In the table below, 10 crystals of four elements are listed together with their minimum optical phonon frequency and density, which were calculated with PET-OMAD-S using UPET 0.3.1.

```
crystal            min. optical phonon at Γ (cm⁻¹)  density (g/cm³)
Sr2VInS6 (Pmm2)                                 26             3.71
CaSnBN (P4/nmm)                               -100             4.48
AlIn2Sb2N (Imm2)                                19             5.77
HfTiSi2O8 (Immm)                                74             5.91
Zn3TlAs2P (P-6m2)                              -53             6.55
HfSiGeC (P3m1)                                 107             6.82
ZrTi2Ta2Si5 (R3m)                               81             6.84
TaNb2WO8 (Cmm2)                                 99             8.12
HfTaNb2C4 (I-4m2)                              135            10.94
GaAgPtRu (F-43m)                               133            13.45
```

As a rule, the crystals with the higher density are also those with the higher minimum optical phonon frequency. An exception is found in Zn3TlAs2P and Sr2VInS6: Zn3TlAs2P has the higher density of the two (6.55 g/cm³ against 3.71 g/cm³), yet its minimum optical phonon frequency is lower than that of Sr2VInS6 (-53 cm⁻¹ against 26 cm⁻¹).

The 3 crystals that contain hafnium have a mean minimum optical phonon frequency of 105 cm⁻¹, the others one of 29 cm⁻¹. HfTaNb2C4 is found to have the highest minimum optical phonon frequency in the table (135 cm⁻¹), while CaSnBN has the lowest (-100 cm⁻¹).

The phonon frequencies are tabulated with imaginary values written as negative numbers. Any such value indicates that the structure is not stable in its present form. It cannot be concluded from these calculations that all of the crystals listed can be made, since some exist only on paper.